**Change in volume per atom, distance to the site's neighbours and maximum atomic spin moment of point defects in crystals that contain cadmium**

The change in volume per atom, distance to the site's neighbours and maximum atomic spin moment of 10 point defects in crystals that contain cadmium were computed with PBEsol in the unnamed code. The table collects the results.

| crystal | crystal structure | defect | change in volume (%) | mean distance to neighbours (Å) | max. spin moment of an atom (μB) |
|---|---|---|---|---|---|
| Mn3Cd2Te5 | R3m | Cr-doped, cell of 30 atoms | -0.6 | 2.71 | 4.30 |
| CdTe | P3_121 | 8.33% Mn | -1.2 | 2.72 | 4.16 |
| MnCdSe2 | Cm | P-doped, cell of 32 atoms | -1.3 | 2.43 | 4.01 |
| MnCdTeSe | Cm | Bi-doped, cell of 32 atoms | 1.4 | 2.78 | 3.96 |
| CdSe | wurtzite | 25% Ti | -3.0 | 2.54 | 1.46 |
| Mg2ZnCd3O6 | Cm | Ni-doped, cell of 24 atoms | -3.2 | 1.94 | 1.44 |
| CdS | wurtzite | 25% Ti | -3.7 | 2.42 | 1.38 |
| CdF2 | I4/mmm | 4.17% O, −1.2% biaxial strain in the (001) plane | 0.2 | 2.30 | 0.70 |
| MgZn4Cd3O8 | Cm | 25% Cu | -1.0 | 1.99 | 0.55 |
| CdGeP2 | I-42d | Ta-doped, cell of 32 atoms | 0.8 | 2.38 | 0.37 |

Of all entries, Cr-doped Mn3Cd2Te5 has the largest maximum atomic spin moment (4.30 μB). Ta-doped CdGeP2 has the smallest (0.37 μB). In general, a larger maximum atomic spin moment goes with a larger distance to the site's neighbours, with some exceptions. Compare Ni-doped Mg2ZnCd3O6 and Ta-doped CdGeP2. The maximum atomic spin moment is 1.44 μB for Ni-doped Mg2ZnCd3O6 and 0.37 μB for Ta-doped CdGeP2. The distance to the site's neighbours of Ni-doped Mg2ZnCd3O6, 1.94 Å, is nevertheless smaller than that of Ta-doped CdGeP2, 2.38 Å. Cr-doped Mn3Cd2Te5 and Bi-doped MnCdTeSe likewise depart from the trend. Of the two, Cr-doped Mn3Cd2Te5 has the larger maximum atomic spin moment (4.30 μB and 3.96 μB). The distance to the site's neighbours of Cr-doped Mn3Cd2Te5 (2.71 Å) is nonetheless smaller than that of Bi-doped MnCdTeSe (2.78 Å). The 3 crystals that contain tellurium have a mean maximum atomic spin moment of 4.14 μB. The others have a mean of 1.42 μB. CdSe with 25% Ti and Ni-doped Mg2ZnCd3O6 are close in maximum atomic spin moment (1.46 μB, 1.44 μB) but not in distance to the site's neighbours (2.54 Å, 1.94 Å).